## Calculated effective electron mass and minimum direct gap of crystals that contain oxygen

Here we summarize SCAN calculations in GPAW 26.7.0 of the effective electron mass and minimum direct gap for 8 crystals that contain oxygen. All calculations start from structures relaxed with PBEsol. The mean atomic mass is not a result of the calculations. It follows directly from the formula.

```
crystal            electron mass (mₑ)  minimum direct gap (eV)  mean atomic mass (u)
LaLuO3 (P3m1)                     1.1                     4.87                 72.38
NaLiTa2O6 (R3)                    0.9                     3.82                 48.78
Si2SnO6 (C2)                      0.6                     4.17                 30.10
HfTiPb2O6 (P4mm)                  0.9                     2.36                 73.68
RbLiTa2O6 (Pmm2)                  0.5                     2.74                 55.03
CaMgC2O6 (R-3)                    1.7                     6.17                 18.44
GaInCu2O4 (P-3m1)                 0.5                     1.46                 46.95
BaSi2PbO6 (Amm2)                  0.5                     3.78                 49.67
```

Crystals with a larger effective electron mass mostly have a larger minimum direct gap as well, though the trend is not strict. Compare HfTiPb2O6 and BaSi2PbO6. The effective electron mass is larger for HfTiPb2O6 (0.9 mₑ against 0.5 mₑ), but the minimum direct gap of HfTiPb2O6 is smaller (2.36 eV against 3.78 eV), contrary to the trend. Calculations of this kind do not show whether all of these crystals can be made. Some of them exist only on paper.